For 10 crystals that contain platinum, we calculated net spin moment per atom and mean nearest-neighbour distance with PBEsol as implemented in VASP, and the results are collected below. The mean atomic mass in the table is not a calculated result: it follows directly from the chemical formula.

```json
[
  {"crystal": "Fe3Co2Pt (P4/mmm)", "mean atomic mass (u)": 80.08, "net moment per atom (μB)": 1.96, "mean nearest-neighbour distance (Å)": 2.46},
  {"crystal": "FeCoPtMo (P4/nmm)", "mean atomic mass (u)": 101.45, "net moment per atom (μB)": 0.91, "mean nearest-neighbour distance (Å)": 2.59},
  {"crystal": "FeNi3Pd3Pt (P-4m2)", "mean atomic mass (u)": 93.28, "net moment per atom (μB)": 0.75, "mean nearest-neighbour distance (Å)": 2.56},
  {"crystal": "CrPt3 (Cu3Au type)", "mean atomic mass (u)": 159.31, "net moment per atom (μB)": 0.66, "mean nearest-neighbour distance (Å)": 2.73},
  {"crystal": "ZrCo6Pt4Si2 (P-6m2)", "mean atomic mass (u)": 98.56, "net moment per atom (μB)": 0.63, "mean nearest-neighbour distance (Å)": 2.49},
  {"crystal": "CoPt4 (I4/m)", "mean atomic mass (u)": 167.85, "net moment per atom (μB)": 0.57, "mean nearest-neighbour distance (Å)": 2.69},
  {"crystal": "Ni2CuPt (P3m1)", "mean atomic mass (u)": 94.00, "net moment per atom (μB)": 0.33, "mean nearest-neighbour distance (Å)": 2.48},
  {"crystal": "Al3CoPtRh (P4mm)", "mean atomic mass (u)": 72.98, "net moment per atom (μB)": 0.11, "mean nearest-neighbour distance (Å)": 2.53},
  {"crystal": "Cu2PtRh (P3m1)", "mean atomic mass (u)": 106.27, "net moment per atom (μB)": 0.10, "mean nearest-neighbour distance (Å)": 2.59},
  {"crystal": "HfCoPtSi2 (Cmme)", "mean atomic mass (u)": 97.73, "net moment per atom (μB)": 0.02, "mean nearest-neighbour distance (Å)": 2.38}
]
```

For the net spin moment per atom, the extremes are Fe3Co2Pt (1.96 μB) and HfCoPtSi2 (0.02 μB). Sorting the table by mean nearest-neighbour distance does not bring the net spin moment per atom into any clear order. If we split the table, the 3 crystals that contain iron average 1.21 μB in net spin moment per atom, the remaining ones 0.35 μB.

Keep in mind that some of these crystals exist only on paper, and calculations like these cannot show whether all of them can be made.